**Crystals of two elements: elastic constant C12 and minimum optical phonon frequency**

Here are 14 crystals of two elements. Their elastic constant C12 and minimum optical phonon frequency were calculated with PBE in the unnamed code.

```
crystal               C12 (GPa)  min. optical phonon at Γ (cm⁻¹)
Sn3P4 (P6_3/m)             34.4                           -145.8
Ca3Mg2 (P4/mbm)            15.6                             72.2
Co2Si (antifluorite)      138.7                            235.8
NiAg (P4/mmm)              85.1                            157.2
Sc3Ru2 (P6_3/m)            79.8                             44.6
SnO2 (P3_121)              11.4                             92.9
GeO2 (rutile)             140.6                            151.5
AlW2 (P4_2/mnm)           173.4                             50.4
GeO2 (P4_12_12)             2.6                             64.8
TiO2 (rutile)             168.6                           -104.4
Si3C (P-4m2)               90.3                            189.1
Ga2O3 (R-3c)              161.1                            142.8
GeO2 (P4_2/mnm)           140.7                            151.3
RuO2 (rutile)             237.9                            183.1
```

Co2Si tops the table in minimum optical phonon frequency with 235.8 cm⁻¹, while Sn3P4 sits at the bottom with -145.8 cm⁻¹. In this set, the elastic constant C12 shows no clear trend with the minimum optical phonon frequency.

The negative values here mark imaginary phonon frequencies, and those mean the structure isn't stable in this form.